Calculated distance to the site's neighbours, change in volume per atom, maximum atomic spin moment and density of states near the Fermi level of 12 point defects in crystals that contain iron are given below. Method: PBE. Program: unnamed code.

```
crystal      crystal structure                                             defect  mean distance to neighbours (Å)  change in volume (%)  max. spin moment of an atom (μB)  DOS within 0.4 eV of the Fermi level (states/eV per atom)
Fe2TeO6               P4_2/mnm                         Nb-doped, cell of 36 atoms                            2.010                 -1.16                               3.5                                                      0.487
Fe3Co5Pt2               P4/mmm                                           8.33% Ga                            2.473                  0.10                               2.8                                                      0.848
AlGaFeCo                  P4mm                         Zn-doped, cell of 32 atoms                            2.489                  0.15                               1.0                                                      0.778
FeNi4Ir2Ge                Pmmm  6.25% Cu, −0.5% biaxial strain in the (100) plane                            2.614                  0.16                               2.9                                                      0.895
Mn2FeCo3Ni6               Pmm2                                           8.33% Li                            2.529                  0.21                               3.1                                                      1.086
FeNi6Pt                 P4/mmm                         Ag-doped, cell of 32 atoms                            2.611                  0.34                               2.9                                                      1.136
Fe5Co2                    Fmmm                                           12.5% Zn                            2.488                  0.42                               2.6                                                      0.923
Fe4Co3Ni                 Im-3m                         Zn-doped, cell of 32 atoms                            2.498                  0.46                               2.8                                                      0.892
Fe2Co2Ni3Pt               P4mm                         Zn-doped, cell of 32 atoms                            2.593                  0.72                               2.9                                                      0.847
FeNiB2                  Pmn2_1                                             25% Mn                            2.132                  1.18                               1.1                                                      0.515
MnFe2Pt                   Pmm2                                           12.5% Pb                            2.699                  1.71                               3.3                                                      0.959
MnFeNiPt                  Pmm2                         Pb-doped, cell of 32 atoms                            2.776                  1.83                               3.4                                                      0.978
```

Of the crystals listed, Ag-doped FeNi6Pt has the highest density of states near the Fermi level and Nb-doped Fe2TeO6 the lowest. In most cases, the larger the distance to the site's neighbours, the higher the density of states near the Fermi level. Against the tendency: distance to the site's neighbours 2.593 Å for Zn-doped Fe2Co2Ni3Pt and 2.488 Å for Fe5Co2 with 12.5% Zn, density of states near the Fermi level 0.847 states/eV per atom and 0.923 states/eV per atom. The density of states near the Fermi level of Zn-doped Fe2Co2Ni3Pt is thus lower despite its larger distance to the site's neighbours. Similar distance to the site's neighbours, different density of states near the Fermi level: Ag-doped FeNi6Pt (2.611 Å, 1.136 states/eV per atom) and Zn-doped Fe2Co2Ni3Pt (2.593 Å, 0.847 states/eV per atom). Crystals that contain manganese (3 of them) average 1.008 states/eV per atom in density of states near the Fermi level. The remaining crystals average 0.813 states/eV per atom.